## Calculated electron affinity and minimum direct gap of sheets that contain sulfur

The following table gives electron affinity and minimum direct gap for each of 16 sheets that contain sulfur, as calculated at the vdW-DF-cx level in SIESTA. Before these calculations, all structures were relaxed with PBE+D3(BJ).

```
crystal                            form  electron affinity (eV)  minimum direct gap (eV)
MoSeS                          2 layers                   3.760                      1.7
Ga3SeS2                        2 layers                   3.816                      1.9
WS2                        single layer                   3.833                      2.0
W2MoS6                     single layer                   4.112                      1.9
WMoS4                      single layer                   4.156                      1.8
In2SeS                     single layer                   4.308                      1.9
InS        turned 180°, S over a hollow                   4.574                      1.4
MoTeS                          2 layers                   5.003                      1.4
HfS2                           2 layers                   5.200                      1.9
Sn5Se3S7                   single layer                   5.259                      1.0
Sn2SeS3                        3 layers                   5.261                      1.2
ZrHf3S8                        2 layers                   5.276                      1.0
SnS2                           2 layers                   5.343                      1.7
ZrHfS4                         3 layers                   5.362                      0.9
Ti2Sn3S10                      2 layers                   5.691                      0.8
Hf2TiSnS8                  single layer                   5.805                      0.9
```

The minimum direct gap and the electron affinity tend to move in opposite directions: a larger minimum direct gap usually comes with a smaller electron affinity. An exception is found in In2SeS and MoSeS. The minimum direct gap is 1.9 eV for In2SeS and 1.7 eV for MoSeS, so In2SeS has the larger minimum direct gap, while its electron affinity, 4.308 eV, is larger than that of MoSeS, 3.760 eV.